The table lists formation energy, lattice parameter a and elastic constant C13 for 12 crystals of space group P4/nmm that contain silver. All values were calculated with PET-OMat-S in UPET.

```
crystal	formation energy (eV/atom)	a (Å)	C13 (GPa)
CoAg	0.22	2.80	104
ZrAg	-0.14	3.50	81
MnAgAs	0.10	3.85	69
ZrAgGe2	-0.38	3.91	66
CoCu4Ag2Rh	0.21	3.96	127
InAgSe2	-0.29	4.03	41
Ag2AuPdSn2	-0.18	4.07	66
CoAg2Sn	0.09	4.15	83
NaAgSe	-0.62	4.28	25
NiAg2Sn	-0.03	4.33	88
SrCoAgAs2	-0.55	4.37	57
SrAg2As2	-0.44	4.47	48
```

The trend is positive. A higher formation energy usually comes with a higher elastic constant C13. Compare MnAgAs with NiAg2Sn. The formation energy of MnAgAs is higher, at 0.10 eV/atom against -0.03 eV/atom. The elastic constant C13 of MnAgAs is lower, at 69 GPa against 88 GPa. This breaks the trend. The formation energy spans from -0.62 eV/atom for NaAgSe to 0.22 eV/atom for CoAg.